Bulk modulus, band gap and shear modulus in crystals that contain oxygen

Calculations with RPBE in SIESTA 5.4.2 give the bulk modulus, band gap and shear modulus shown here. The set holds 10 crystals that contain oxygen.

```
crystal                    bulk modulus (GPa)  band gap (eV)  shear modulus (GPa)
SiO2 (P3_121)                            39.0           5.74                   42
TiO2 (Fd-3m)                             88.1           3.19                   17
MgZnCd2O4 (Pm)                          105.5           0.74                   28
ScGaCu2O4 (P-3m1)                       124.9           0.78                   44
SrZrO3 (cubic perovskite)               142.5           3.21                   88
Mg3ZnO4 (Pm-3m)                         143.7           2.20                  105
ZrSnO3 (cubic perovskite)               147.2           1.82                   72
ScAlO3 (R3c)                            169.2           4.64                   98
Na2TaNbO6 (P4/mmm)                      182.3           1.54                  106
Al2O3 (R-3c)                            221.9           5.71                  147
```

Shear modulus and band gap do not follow each other in any clear way in this set. SiO2 has the largest band gap in the table, at 5.74 eV. MgZnCd2O4 has the smallest band gap, at 0.74 eV.